Calculations with MACE-MPA-0 in MACE give the density, elastic constant C13 and elastic constant C44 of the 12 crystals that contain cobalt listed below.

| crystal | structure | density (g/cm³) | C13 (GPa) | C44 (GPa) |
|---|---|---|---|---|
| La7Co3 | P6_3mc | 6.9 | 31.37 | 14 |
| Al2Tl2CoAu | R-3m | 9.3 | 28.65 | 18 |
| AlInCo4Ru2 | R-3m | 9.1 | 137.29 | 29 |
| CoAg | P-3m1 | 9.4 | 69.57 | 33 |
| Co2Cu3AuSn6 | P312 | 8.8 | 52.29 | 36 |
| CoNiOsSi6 | P3m1 | 6.3 | 142.11 | 39 |
| Nb2CoRu | P4/mmm | 9.3 | 179.07 | 49 |
| Co2NiCu2 | R3m | 8.9 | 91.66 | 64 |
| CdCoO2 | P4/mmm | 7.0 | 118.37 | 70 |
| Fe7CoNi5Pd | P4mm | 8.5 | 135.39 | 104 |
| CoNiMo | I4mm | 9.5 | 153.86 | 126 |
| TiCo3Rh3Mo | P-4m2 | 9.9 | 174.72 | 138 |

Crystals with a higher elastic constant C13 mostly have a higher elastic constant C44 as well. The tendency does not hold for AlInCo4Ru2 and Co2NiCu2. The elastic constant C13 of AlInCo4Ru2 is higher (137.29 GPa against 91.66 GPa), but its elastic constant C44 is lower (29 GPa against 64 GPa). AlInCo4Ru2 and Fe7CoNi5Pd have nearly the same elastic constant C13, 137.29 GPa and 135.39 GPa, but clearly different elastic constants C44: 29 GPa and 104 GPa.